Numerical experiment: maximum atomic spin moment and gap between filled and empty levels of point defects in crystals that contain lithium

For each of 9 point defects in crystals that contain lithium, the maximum atomic spin moment and gap between filled and empty levels were calculated with HSE03 in VASP and entered in the table below. Structural relaxation preceded these calculations and was done with PBEsol.

```
crystal    crystal structure                                                              defect  max. spin moment of an atom (μB)  gap between filled and empty levels (eV)
Li3P                P6_3/mmc  Si-doped, +2% biaxial strain in the (0001) plane, cell of 72 atoms                              0.16                                      0.22
LiAg3I4                P-43m                                          Zn-doped, cell of 32 atoms                              0.21                                      0.00
Li3MnO2F2               Cmmm                                          Ni-doped, cell of 32 atoms                              3.71                                      2.55
SrLiTiH6               F-43m                                           V-doped, cell of 36 atoms                              1.87                                      1.08
Li6MgCl8               Fm-3m                          Cl vacancy (6-fold site), cell of 29 atoms                              0.02                                      0.78
Li2ZrF6                P-31m                                   Cu interstitial, cell of 28 atoms                              0.19                                      1.09
Li2MnO2                P-3m1                                                               25% N                              4.53                                      0.00
LiH2N                    I-4                           H vacancy (site 1 of 2), cell of 63 atoms                              0.59                                      2.46
Li4CdP2                 R-3m                                  P-on-Cd antisite, cell of 28 atoms                              0.16                                      0.44
```

Between gap between filled and empty levels and maximum atomic spin moment the table reveals no consistent trend.